### Calculated mean nearest-neighbour distance and surface energy for films with (11-20) faces

For 7 films with (11-20) faces we calculated the mean nearest-neighbour distance and surface energy with MACE-MPA-0, using MACE, and the results are collected in the following table.

| crystal | crystal structure | film | mean nearest-neighbour distance (Å) | surface energy (J/m²) |
|---|---|---|---|---|
| K4ZnP2(11-20) | R-3m | 14.2 Å | 2.7820 | 0.30 |
| ScAgS2(11-20) | R3m | 3.8 Å | 2.4607 | 0.33 |
| GaAlAs2(11-20) | R3m | 8.1 Å | 2.4583 | 0.61 |
| ZnS(11-20) | wurtzite | 5.8 Å | 2.3005 | 0.42 |
| Ca2N(11-20) | R-3m | 5.4 Å | 2.2424 | 0.83 |
| KLuF4(11-20) | R-3m | 7.7 Å | 2.2204 | 0.35 |
| VB2(11-20) | P6/mmm | 4.5 Å | 1.8832 | 2.99 |

On the whole, the surface energy goes down as the mean nearest-neighbour distance goes up: where the mean nearest-neighbour distance is larger, the surface energy tends to be lower. The tendency does not hold everywhere. Compare GaAlAs2(11-20) and KLuF4(11-20): the mean nearest-neighbour distance is 2.4583 Å for GaAlAs2(11-20) and 2.2204 Å for KLuF4(11-20), while the surface energy is 0.61 J/m² for GaAlAs2(11-20) and 0.35 J/m² for KLuF4(11-20), so the surface energy of GaAlAs2(11-20) is higher. K4ZnP2(11-20) has the largest mean nearest-neighbour distance here, 2.7820 Å, while VB2(11-20) has the smallest mean nearest-neighbour distance, 1.8832 Å.